**Data: change in volume per atom and density of states near the Fermi level of point defects in crystals that contain copper**

For each of 12 point defects in crystals that contain copper, the table gives change in volume per atom and density of states near the Fermi level. These are SCAN results obtained with VASP 6.6.1.

```
crystal	crystal structure	defect	change in volume (%)	DOS within 0.4 eV of the Fermi level (states/eV per atom)
Al3Cu5	C2/m	Zn-doped, cell of 24 atoms	0.64	0.267
CuAuSnBi	P3m1	Sb-doped, cell of 36 atoms	0.24	0.352
ThCu2	P6/mmm	16.7% Co	-0.45	0.699
Zr6CuBi2	P-62m	16.7% Hf	-0.81	0.714
TiAlCu2	Heusler	25% V	-0.24	0.419
Al2Cu	I4/mcm	25% Pt	2.40	0.333
MgZrCu2C2	P4/mmm	25% N	-1.78	0.390
TlCu2Te2	I4/mmm	Ni-doped, cell of 25 atoms	-0.64	0.337
Al2CuIr	P4/mmm	25% Zn	-0.16	0.249
CuSn	NiAs type	25% Au	5.34	0.309
Cu5AuSn6	P-3m1	16.7% Sb	0.89	0.335
Zr2CuSb3	P-4m2	16.7% Si	-1.07	0.526
```

As a tendency, density of states near the Fermi level is lower in crystals whose change in volume per atom is larger. Compare ThCu2 with 16.7% Co and MgZrCu2C2 with 25% N: change in volume per atom -0.45 % against -1.78 %, density of states near the Fermi level 0.699 states/eV per atom against 0.390 states/eV per atom. Here the larger change in volume per atom comes with a density of states near the Fermi level that is higher. The largest change in volume per atom belongs to CuSn with 25% Au, at 5.34 %. The smallest belongs to MgZrCu2C2 with 25% N, at -1.78 %.